The table below lists the distance to the site's neighbours and maximum gap near the Fermi level of 12 point defects in crystals that contain arsenic, all calculated with PBEsol in the unnamed plane-wave code.

```
crystal      crystal structure                      defect  mean distance to neighbours (Å)  max. gap near the Fermi level (eV)
Al4As3P                   Amm2                     5.56% C                            1.992                               1.071
Al2AsP                    P3m1   C-doped, cell of 48 atoms                            2.024                               1.023
Ga4In2As3P3                 P1  Si-doped, cell of 36 atoms                            2.363                               0.410
Al5GaAs6                  Pmm2   S-doped, cell of 48 atoms                            2.462                               1.334
Al2Ga4AsP5                Pmm2                    12.5% Cd                            2.506                               1.205
Al5Ga3AsP7                 R3m  Sn-doped, cell of 48 atoms                            2.533                               1.119
NaZnAs                  P4/nmm  Cu-doped, cell of 24 atoms                            2.538                               0.310
Ga7As3P4                    R3  In-doped, cell of 28 atoms                            2.548                               1.061
In3AsP2                   Imm2                      20% Si                            2.555                               0.221
Al2InAsP2                 P3m1  Se-doped, cell of 54 atoms                            2.597                               1.264
Cd2Si2As3P                  C2  Hg-doped, cell of 32 atoms                            2.608                               0.783
Al8SbAs7                    C2                    7.14% Sn                            2.627                               0.811
```

Knowing the distance to the site's neighbours of a crystal here does not tell you much about its maximum gap near the Fermi level, since the two are not related in any obvious way. A similar distance to the site's neighbours does not guarantee a similar maximum gap near the Fermi level, as Sn-doped Al5Ga3AsP7 and In3AsP2 with 20% Si show. Their distance to the site's neighbours values are 2.533 Å and 2.555 Å, but their maximum gap near the Fermi level values are 1.119 eV and 0.221 eV. If we separate out the 7 crystals that contain aluminium, their mean maximum gap near the Fermi level is 1.118 eV, against 0.557 eV for the remainder of the table.